What follows are the calculated minimum direct gaps of 12 crystals of space group P6_3/mmc. The method was rSCAN, and the program was VASP. A separate method, PBE, was used to relax the structures first. The calculations did not produce the mean atomic mass. It follows from the formula of each crystal.

| crystal | minimum direct gap (eV) | mean atomic mass (u) |
|---|---|---|
| BaZrS3 | 0.225 | 65 |
| WN2 | 1.745 | 71 |
| SnO2 | 2.017 | 50 |
| BaTiO3 | 2.021 | 47 |
| ScBiO3 | 2.088 | 60 |
| LiO | 2.581 | 11 |
| ScInO3 | 2.673 | 42 |
| BaSnO3 | 3.030 | 61 |
| GeO2 | 3.303 | 35 |
| ScGaO3 | 3.365 | 33 |
| MgO | 3.901 | 20 |
| SiO2 | 5.970 | 20 |

Look down the table, and a pattern appears. A higher mean atomic mass generally goes with a smaller minimum direct gap. Compare BaSnO3 with BaTiO3. The mean atomic mass is 61 u for BaSnO3 and 47 u for BaTiO3. The minimum direct gap is 3.030 eV for BaSnO3 and 2.021 eV for BaTiO3. So BaSnO3 has the higher mean atomic mass but the larger minimum direct gap. In SiO2 5.970 eV, GeO2 3.303 eV, SnO2 2.017 eV, a single element moves down its group. The minimum direct gap drops steadily along the way. Split the table in two. The 3 crystals that contain barium average 1.759 eV in minimum direct gap, and the remaining ones average 3.071 eV. At the top of the minimum direct gap scale sits SiO2, with 5.970 eV. At the bottom sits BaZrS3, with 0.225 eV.